Here we look at 8 point defects in crystals that contain carbon. Their maximum gap near the Fermi level and distance to the site's neighbours were calculated with PBE, using CP2K, and are collected in the table.

| crystal | crystal structure | defect | max. gap near the Fermi level (eV) | mean distance to neighbours (Å) |
|---|---|---|---|---|
| SiSnC2 | I-42d | Pb-doped, cell of 32 atoms | 1.330 | 2.2683 |
| TiSiC2 | P3m1 | V-doped, cell of 36 atoms | 0.934 | 1.9335 |
| ZrSiC2 | P6_3mc | Ga-doped, cell of 32 atoms | 0.897 | 2.1125 |
| TiSi5C6 | P3m1 | 20% P | 0.509 | 1.8691 |
| Si5SnC6 | P3m1 | 5.56% N | 0.504 | 1.9494 |
| SnC | P6_3mc | 6.25% N | 0.379 | 2.2384 |
| Si8Ge3C5 | P-4 | As-doped, cell of 32 atoms | 0.348 | 2.4052 |
| C | – | 1.85% Si, sheet | 0.313 | 1.7649 |

Comparing the distance to the site's neighbours and the maximum gap near the Fermi level column, we find no clear trend between them. V-doped TiSiC2 and Si5SnC6 with 5.56% N have nearly the same distance to the site's neighbours (1.9335 Å and 1.9494 Å), but clearly different maximum gaps near the Fermi level (0.934 eV and 0.504 eV). Looking down the maximum gap near the Fermi level column, the largest value belongs to Pb-doped SiSnC2 (1.330 eV) and the smallest to C with 1.85% Si (0.313 eV).